The table gives calculated values for 21 crystals that contain cadmium. It shows the band gap, density and volume per atom. We used PBE+D4 in CP2K 2026.2 for all of them. PBE+D4 usually gives band gaps that are smaller than measured values. These calculations do not show whether all of these crystals can be made. Some of them exist only on paper.

\begin{tabular}{lrrrr}
\hline
crystal & structure & band gap (eV) & density (g/cm³) & volume per atom (Å³) \\
\hline
ZnCd3Te2Se2 & Cmm2 & 0.503 & 5.6 & 30.17 \\
ZnCdO2 & P4/mmm & 0.000 & 7.3 & 11.87 \\
CdS5 & Pmn2\_1 & 0.836 & 2.7 & 27.56 \\
ZnCd3Te2S2 & Cmm2 & 0.504 & 5.3 & 28.25 \\
In2Cd & I4/mmm & 0.000 & 7.5 & 25.34 \\
CdTe & zinc blende & 0.744 & 5.7 & 35.14 \\
Cd5Te4Se & R3m & 0.390 & 5.7 & 33.70 \\
Zn2Cd4Te4SeS & C2 & 0.554 & 5.6 & 29.92 \\
CdAu & CsCl type & 0.000 & 13.8 & 18.62 \\
CdF2 & rutile & 2.868 & 5.2 & 15.86 \\
ZnCdSeS & Pmm2 & 0.946 & 5.0 & 23.86 \\
Mg3CdSe2S2 & Cm & 2.230 & 3.4 & 24.86 \\
CdZnS2 & R3m & 1.312 & 4.5 & 22.31 \\
Cd4Se3S & P-43m & 0.639 & 5.3 & 28.12 \\
ZnCdSe2 & R3m & 0.663 & 5.4 & 25.84 \\
ZnCd3Te2SeS & Cm & 0.510 & 5.5 & 29.18 \\
ZnCdTeSe & Pmm2 & 0.593 & 5.6 & 28.72 \\
ZnCd2Te2S & Imm2 & 0.546 & 5.5 & 29.25 \\
Cd10Te8SeS & Pm & 0.340 & 5.6 & 33.28 \\
Zn2CdO3 & I-4m2 & 0.161 & 6.0 & 13.47 \\
CdSiN2 & R3m & 0.000 & 5.7 & 12.27 \\
\hline
\end{tabular}

The band gap and the density tend to move in opposite directions. A crystal with a larger band gap usually has a lower density. CdTe and ZnCd3Te2S2 go against this trend. The band gap of CdTe is larger (0.744 eV against 0.504 eV). But its density is higher (5.7 g/cm³ against 5.3 g/cm³).